### Calculated maximum gap near the Fermi level and maximum atomic spin moment of point defects in crystals that contain nitrogen

For each of 18 point defects in crystals that contain nitrogen, the maximum gap near the Fermi level and maximum atomic spin moment were calculated with PBE using CP2K 2026.2 and are given in the table below. Structures: relaxed in advance with r2SCAN, not with the method used for these values.

| crystal | crystal structure | defect | max. gap near the Fermi level (eV) | max. spin moment of an atom (μB) |
|---|---|---|---|---|
| GaN | wurtzite | Fe-doped, cell of 48 atoms | 1.3 | 4.0 |
| Ge3N4 | P31c | Ge vacancy (site 2 of 2), cell of 27 atoms | 1.0 | 0.9 |
| B2PN | P3m1 | P vacancy, cell of 35 atoms | 0.8 | 0.8 |
| B6PN5 | R3 | B-on-P antisite, cell of 48 atoms | 2.9 | 0.8 |
| Ge2SiN4 | I-42d | Ge vacancy, cell of 27 atoms | 1.6 | 0.8 |
| Si2GeN4 | Imma | Si vacancy (4-fold site), cell of 55 atoms | 1.5 | 0.7 |
| ScAlGa4N6 | Cm | C-doped, cell of 36 atoms | 1.4 | 0.7 |
| YSc3Al2N6 | Cm | 16.7% C | 1.4 | 0.7 |
| Mg2SiGeN4 | Pc | O-doped, cell of 32 atoms | 2.1 | 0.7 |
| Zr3N4 | I-43d | Zr vacancy, cell of 27 atoms | 1.6 | 0.6 |
| Zn6WTeN8 | Pm | 6.25% C | 0.9 | 0.5 |
| Si2N2O | Cmc2_1 | Sb-doped, cell of 30 atoms | 2.2 | 0.5 |
| Al3B5N8 | Cm | Ge-doped, cell of 32 atoms | 1.7 | 0.5 |
| Sc2InN3 | C2/m | 8.33% C | 0.4 | 0.4 |
| AlBN2 | R3m | N vacancy (site 1 of 4), cell of 31 atoms | 1.8 | 0.4 |
| Y2ScInN4 | Cm | 25% Ba | 0.8 | 0.4 |
| HfSiN2O | P2_1 | Bi-doped, cell of 30 atoms | 1.9 | 0.3 |
| Si3N4 | I-43d | N vacancy, cell of 27 atoms | 1.9 | 0.3 |

Of all entries, the B-on-P antisite in B6PN5 has the largest maximum gap near the Fermi level (2.9 eV). The smallest belongs to Sc2InN3 with 8.33% C (0.4 eV). No clear relation between the maximum atomic spin moment and the maximum gap near the Fermi level is apparent in these data. Mean maximum gap near the Fermi level: 1.0 eV for the 4 crystals that contain scandium, 1.7 eV for the rest.